**Maximum gap near the Fermi level, substitution energy and change in volume per atom of phosphorus-doped crystals**

With rev-vdW-DF2 in VASP 6.6.1, the maximum gap near the Fermi level, substitution energy and change in volume per atom were calculated for 10 phosphorus-doped crystals. The results are listed in the table.

```
crystal      crystal structure                                                               defect  max. gap near the Fermi level (eV)  substitution energy (eV)  change in volume (%)
WSeS                     P-6m2                                            P-doped, cell of 24 atoms                                0.67                      1.63                 −0.82
Ga2TeSe                    R3m  P-doped, −1.2% biaxial strain in the (0001) plane, cell of 28 atoms                                0.21                      1.16                 −2.43
Sb2Se3                    Pnma                                            P-doped, cell of 40 atoms                                0.67                      1.37                 −0.58
GeBi2Sb2Te7              P-3m1                                            P-doped, cell of 36 atoms                                0.38                      0.95                 −2.03
GeS                       Pnma                                            P-doped, cell of 32 atoms                                0.91                      1.67                 −1.13
Ge2As2Te5                P-3m1                                            P-doped, cell of 36 atoms                                0.22                      1.08                 −1.03
W2Se3S                    P3m1                                            P-doped, cell of 24 atoms                                0.71                      1.07                 −1.32
Ga2SeS                     R3m                                            P-doped, cell of 28 atoms                                0.67                      1.59                 −1.03
BiSbTeSe2                   Cm                                            P-doped, cell of 30 atoms                                0.29                      1.33                 −1.67
GeBiSbTe4                  R3m                                            P-doped, cell of 28 atoms                                0.42                      0.94                 −2.52
```

The change in volume per atom ranges from −2.52 % for P-doped GeBiSbTe4 to −0.58 % for P-doped Sb2Se3. A tendency is seen between change in volume per atom and substitution energy. Where the change in volume per atom is larger, the substitution energy is mostly higher too. P-doped Sb2Se3 is an exception. Its change in volume per atom is larger than that of P-doped GeS (−0.58 % against −1.13 %). Yet its substitution energy, 1.37 eV, is lower than that of P-doped GeS, 1.67 eV. The tendency is likewise broken by P-doped Ge2As2Te5 and P-doped BiSbTeSe2. For P-doped Ge2As2Te5, a change in volume per atom of −1.03 % is obtained. For P-doped BiSbTeSe2, −1.67 % is obtained. So P-doped Ge2As2Te5 has the larger change in volume per atom. Its substitution energy of 1.08 eV is still lower than that of P-doped BiSbTeSe2 (1.33 eV). A mean change in volume per atom of −1.94 % is obtained for the 5 crystals that contain tellurium. The remaining crystals give −0.98 %.

All defects are taken as neutral, and their energies refer to atoms exchanged with the pure elements.